# Computed density and lattice parameter a in crystals with the fcc structure

This table gives calculated values of the density and lattice parameter a for 12 crystals with the fcc structure. The calculations used PBE+D4 as implemented in VASP.

```
crystal  density (g/cm³)  a (Å)
Sc                   3.1   4.60
Nb                   8.4   4.19
Ca                   1.6   5.51
Sb                   7.8   4.71
Ni                   9.2   3.48
Al                   2.8   3.99
Cs                   1.9   7.69
Cu                   9.2   3.58
Zn                   7.5   3.87
Y                    4.7   5.01
W                   18.9   4.01
Tc                  11.4   3.84
```

The density and the lattice parameter a broadly move in opposite directions: where the density is higher, the lattice parameter a is mostly smaller. The trend does not hold everywhere. Compared with Al, Sb has a higher density (7.8 g/cm³ against 2.8 g/cm³), but its lattice parameter a is larger (4.71 Å against 3.99 Å).